I calculated the distance to the site's neighbours and change in volume per atom of 10 point defects in crystals that contain copper with PET-OMat-S. The program used was UPET. The results are collected in the table.

```
crystal,crystal structure,defect,mean distance to neighbours (Å),change in volume (%)
Al4CuRu,P4/mmm,12.5% Zn,2.79,-0.209
Al2CuPt,P4mm,"Au-doped, cell of 32 atoms",2.77,0.707
Cu3Sn,P6_3/mmc,16.7% Mn,2.74,1.799
NiCu9,P-6m2,11.1% Ag,2.70,6.055
CuAsS,Pnma,"Sb-doped, cell of 24 atoms",2.61,1.857
AlNiCuRu,F-43m,"Fe-doped, cell of 32 atoms",2.54,0.193
Cu2ZnSnS4,I-42m,"Pd-doped, cell of 40 atoms",2.40,0.724
GaCuSe2,I-42d,"6.25% As, +1.2% biaxial strain in the (001) plane",2.38,-0.086
InCuO2,R-3m,3.12% S,2.01,1.658
CuRhO2,R-3m,"Zn-doped, cell of 28 atoms",1.93,0.838
```

Knowing the distance to the site's neighbours of a crystal in this table does not help much to guess its change in volume per atom. The 3 crystals that contain aluminium have a mean distance to the site's neighbours of 2.70 Å. The other crystals have a mean distance to the site's neighbours of 2.40 Å. Among these crystals, the distance to the site's neighbours is largest for Al4CuRu with 12.5% Zn, with 2.79 Å. It is smallest for Zn-doped CuRhO2, with 1.93 Å.